The table lists distance to the site's neighbours and change in volume per atom for 16 point defects in crystals that contain gallium. All values were calculated with PBEsol in SIESTA 5.4.2.

| crystal | crystal structure | defect | mean distance to neighbours (Å) | change in volume (%) |
|---|---|---|---|---|
| GaFe3 | Fm-3m | 25% Sn | 2.5739 | 4.15 |
| Ga4SbAsP2 | P3m1 | 25% Hg | 2.5483 | 4.10 |
| Ga4InAs3P2 | R3m | 16.7% Bi | 2.7080 | 3.68 |
| Ga3SbAsP | P3m1 | 8.33% Sn | 2.7067 | 3.13 |
| Ga2InBi3 | P3m1 | 12.5% Sn | 2.9582 | 2.32 |
| GaIn5N6 | P3m1 | 16.7% O | 2.2203 | 1.80 |
| Zn2GaCuSe4 | R3m | 12.5% Al, +1% biaxial strain in the (0001) plane | 2.4510 | 1.54 |
| Al2GaInSb4 | P3m1 | Pb-doped, cell of 32 atoms | 2.9210 | 1.16 |
| GaIn2As2P | P3m1 | Hg-doped, cell of 24 atoms | 2.5953 | 1.00 |
| Ga3InP4 | P-43m | 6.25% Si | 2.4213 | 0.44 |
| AlGaAg2O4 | P-3m1 | Si-doped, cell of 32 atoms | 1.8488 | 0.28 |
| Ga2PN | P3m1 | 11.1% S, −4.5% biaxial strain in the (0001) plane | 2.3316 | 0.02 |
| GaSb | Cmc2_1 | 6.25% Sn, −1% biaxial strain in the (10-10) plane | 2.6025 | -0.08 |
| AlGaBiAs | I2_12_12_1 | 12.5% Si, +2% biaxial strain in the (001) plane | 2.5954 | -0.17 |
| AgGaS2 | I-42d | 12.5% Pt | 2.3732 | -1.07 |
| GaIn2Sb3 | Pm | Ge-doped, cell of 24 atoms | 2.5983 | -1.82 |

Across these crystals, knowing the change in volume per atom says little about the distance to the site's neighbours. Distance to the site's neighbours ranges from 1.8488 Å for Si-doped AlGaAg2O4 up to 2.9582 Å for Ga2InBi3 with 12.5% Sn.